Crystals that contain lead: mean nearest-neighbour distances

Calculations with SevenNet-0 in SevenNet provide the mean nearest-neighbour distances of the 13 crystals that contain lead shown in the table below. It should be kept in mind that the mean atomic mass is determined by the formula, not by the calculations.

```
crystal              mean atomic mass (u)  mean nearest-neighbour distance (Å)
La4PbSb2 (I-42d)                    143.8                               3.2527
SnPbTe2 (R-3m)                      145.3                               3.2279
Sn2Pb3Se3S2 (R-3m)                  116.0                               3.0181
CdPb3S4 (R-3m)                      107.8                               2.9168
Ba3Sr3Pb2SO (I-42m)                 113.7                               2.9161
AuGe2Pb2 (Aea2)                     151.3                               2.8164
CuPbSO (Pmmm)                        79.7                               2.2843
SrPbO3 (Cmcm)                        68.6                               2.2828
HfSnPb2O6 (Fm-3m)                    80.8                               2.2370
BaZrHfPbO6 (P4mm)                    71.0                               2.2166
Ba2TiPbO6 (Fm-3m)                    62.6                               2.2083
Ba2Ti3PbO9 (P4/mmm)                  51.3                               2.1660
Si5Ge3PbC3 (Cm)                      50.1                               2.0655
```

The mean atomic mass and the mean nearest-neighbour distance rise together in most cases, though not in every pair of crystals. AuGe2Pb2 departs from this trend. Its mean atomic mass is higher than that of Sn2Pb3Se3S2 (151.3 u against 116.0 u), yet its mean nearest-neighbour distance is smaller (2.8164 Å against 3.0181 Å). La4PbSb2 stands at the upper end of the range, with a mean nearest-neighbour distance of 3.2527 Å, and Si5Ge3PbC3 at the lower end, with 2.0655 Å.